Calculated maximum zone-centre phonon frequency without LO shift, bulk modulus, volume per atom and Young's modulus for crystals of space group Pmc2_1

This table covers 18 crystals of space group Pmc2_1. It shows maximum zone-centre phonon frequency without LO shift, bulk modulus, volume per atom and Young's modulus. These were computed with MACE-MPA-0, using MACE 0.3.16.

```
crystal	max. phonon at Γ, no LO shift (cm⁻¹)	bulk modulus (GPa)	volume per atom (Å³)	Young's modulus (GPa)
PdPtGe2	213	128	16.6	114.2
ZrVSi2	434	132	15.8	207.2
CrRuAs2	226	109	15.2	145.2
Ru2AsP	419	164	14.7	151.5
Ni2SiGe	342	148	12.9	174.5
AlCoNO	631	122	11.4	115.0
ZrTiSi2	388	150	16.4	238.4
TaGaO4	756	79	12.6	110.9
Ce2InCoAg	150	66	22.9	58.5
NiIrSi2	403	178	13.3	198.7
FeMoB2	721	252	9.3	336.9
ZrNbSi2	385	169	16.5	245.8
NiRuGe2	246	137	14.4	180.8
CoPtSi2	392	187	13.4	221.2
ScTaGa2Pd2	247	136	16.7	119.0
FeCo2WP2	421	215	11.3	256.9
PtRuSiGe	365	162	15.2	173.9
ZrTaSi2	402	173	16.5	254.1
```

As a rule, a larger volume per atom comes with a lower maximum zone-centre phonon frequency without LO shift. The rule is not strict. ZrVSi2 and Ni2SiGe are one exception. The volume per atom of ZrVSi2 is larger (15.8 Å³ against 12.9 Å³). But its maximum zone-centre phonon frequency without LO shift is higher (434 cm⁻¹ against 342 cm⁻¹). In the series ZrVSi2 434 cm⁻¹, ZrNbSi2 385 cm⁻¹, ZrTaSi2 402 cm⁻¹, one element moves down its group. The maximum zone-centre phonon frequency without LO shift neither rises nor falls throughout. The highest maximum zone-centre phonon frequency without LO shift in the table belongs to TaGaO4. The lowest belongs to Ce2InCoAg.